Crystals of two elements: formation energy and density

The table below lists the formation energy and density of 8 crystals of two elements, all calculated with AM05 in VASP.

| crystal | formation energy (eV/atom) | density (g/cm³) |
|---|---|---|
| WC2 (P6_222) | 1.174 | 13.334 |
| SiGe (I-4m2) | 0.217 | 5.049 |
| Cu7Pd (Fm-3m) | −0.047 | 9.690 |
| Ti2Zn (P6_3/mmc) | −0.102 | 5.729 |
| SnS2 (Pbcn) | −0.182 | 4.543 |
| SiC (P6_3mc) | −0.262 | 3.225 |
| PtSn (NiAs type) | −0.584 | 13.058 |
| ThIr2 (cubic Laves) | −0.800 | 18.621 |

The formation energy ranges from −0.800 eV/atom for ThIr2 up to 1.174 eV/atom for WC2. The density does not follow the formation energy in any obvious way across this set of crystals.